# Results for films with (100) faces that contain copper: density of states near the Fermi level and surface energy

Listed below are 10 films with (100) faces that contain copper with their density of states near the Fermi level and surface energy. All values were calculated with PBE in VASP.

\begin{tabular}{lrrrr}
\hline
crystal & crystal structure & film & DOS within 0.2 eV of the Fermi level (states/eV per atom) & surface energy (J/m²) \\
\hline
ZrCuSiAs(100) & P4/nmm & 5.5 Å & 0.646 & 1.667 \\
Al4CuRh(100) & I422 & 9.0 Å & 0.398 & 1.450 \\
AlCu(100) & C2/m & 8.9 Å & 0.359 & 1.312 \\
ZnCu2(100) & C2/m & 15.7 Å & 0.319 & 1.305 \\
ScCuP2(100) & P4/nmm & 7.2 Å & 0.343 & 1.301 \\
Cu3Se2(100) & P-42\_1m & 9.6 Å & 0.730 & 0.881 \\
Cu3Sb(100) & Pmmn & 8.6 Å & 0.255 & 0.723 \\
SrCu2Sb2(100) & P4/nmm & 11.5 Å & 0.315 & 0.553 \\
In4CuAg(100) & I422 & 6.9 Å & 0.444 & 0.449 \\
AlCu2IN2(100) & I-4m2 & 3.8 Å & 0.815 & 0.296 \\
\hline
\end{tabular}

The highest density of states near the Fermi level in the table is found for AlCu2IN2(100) (0.815 states/eV per atom), and the lowest for Cu3Sb(100) (0.255 states/eV per atom). In this table, the density of states near the Fermi level does not follow the surface energy in any clear way.